I ran LDA calculations in GPAW 26.7.0 for 12 films that contain oxygen. The table gives their ionisation energy and electron affinity. The geometries come from an earlier relaxation with PBEsol. That is not the method behind the values here.

```
crystal         crystal structure                     film  ionisation energy (eV)  electron affinity (eV)
WO3(101)                   P4/ncc                    6.6 Å                     8.7                     6.6
SnO2(100)                P4_2/mnm                    7.2 Å                     8.1                     6.6
GeSnO4(001)                P2_1/c                    5.1 Å                     7.5                     6.6
MgWO4(001)                   P2/c                    9.9 Å                     7.5                     4.4
AlGa3O6(100)                    –  12 Å, Al at the surface                     7.1                     4.5
SnSiO4(100)                Pmn2_1                    4.4 Å                     7.1                     7.0
LiGaO2(001)              P4_12_12                    8.0 Å                     6.6                     4.0
ZnBeO2(110)                 I-42d                    4.5 Å                     6.6                     3.9
TaAgO3(11-20)                R-3c                   10.9 Å                     6.0                     4.3
BaTa2O6(100)                 Pbam                    6.1 Å                     6.0                     3.2
Cu2O(111)                   Pn-3m                    9.8 Å                     4.8                     4.2
Ti3Ta2O10(001)                  –   7 Å, Ta at the surface                     4.0                     3.8
```

The largest electron affinity belongs to SnSiO4(100), with 7.0 eV. The smallest belongs to BaTa2O6(100), with 3.2 eV. Crystals with a higher ionisation energy mostly have a larger electron affinity as well. It is a tendency, not a strict rule. WO3(101) and SnSiO4(100) go against this. WO3(101) has the higher ionisation energy, 8.7 eV against 7.1 eV. Yet its electron affinity is smaller, 6.6 eV against 7.0 eV. Averaged over the 3 crystals that contain tin, the electron affinity is 6.7 eV. For the rest it is 4.3 eV.